**Results for crystals of space group P3_121: lattice parameter a, minimum direct gap, formation energy and effective electron mass**

Calculations with PBEsol, carried out in VASP, gave the lattice parameter a, minimum direct gap, formation energy and effective electron mass of 8 crystals of space group P3_121 shown in the table.

```
crystal     a (Å)  minimum direct gap (eV)  formation energy (eV/atom)  electron mass (mₑ)
CaLi2SiO4  4.9319                    5.004                     -2.7684                 0.6
SrLi2SiO4  5.0118                    4.907                     -2.7666                 0.6
InPO4      4.9805                    3.221                     -2.0341                 0.5
Li2SiPbO4  5.0600                    3.144                     -2.2376                 0.9
InAsO4     5.0727                    2.465                     -1.3730                 0.4
InNO4      4.3518                    2.092                     -0.6673                 0.3
InSbO4     5.2285                    1.743                     -1.2585                 0.3
B2Se3      5.7606                    1.563                      0.0680                 1.3
```

When the crystals were compared pairwise, the one with the higher formation energy usually had the smaller minimum direct gap. For InPO4 and Li2SiPbO4, the relation was reversed: InPO4 had the higher formation energy (-2.0341 eV/atom, compared with -2.2376 eV/atom), yet its minimum direct gap (3.221 eV) was larger than that of Li2SiPbO4 (3.144 eV). The highest formation energy in the set belonged to B2Se3, at 0.0680 eV/atom, while CaLi2SiO4 had the lowest formation energy, at -2.7684 eV/atom. The series InNO4 -0.6673 eV/atom, InPO4 -2.0341 eV/atom, InAsO4 -1.3730 eV/atom, InSbO4 -1.2585 eV/atom differed only in one element, taken from successive rows of the same group, yet the formation energy varied non-monotonically.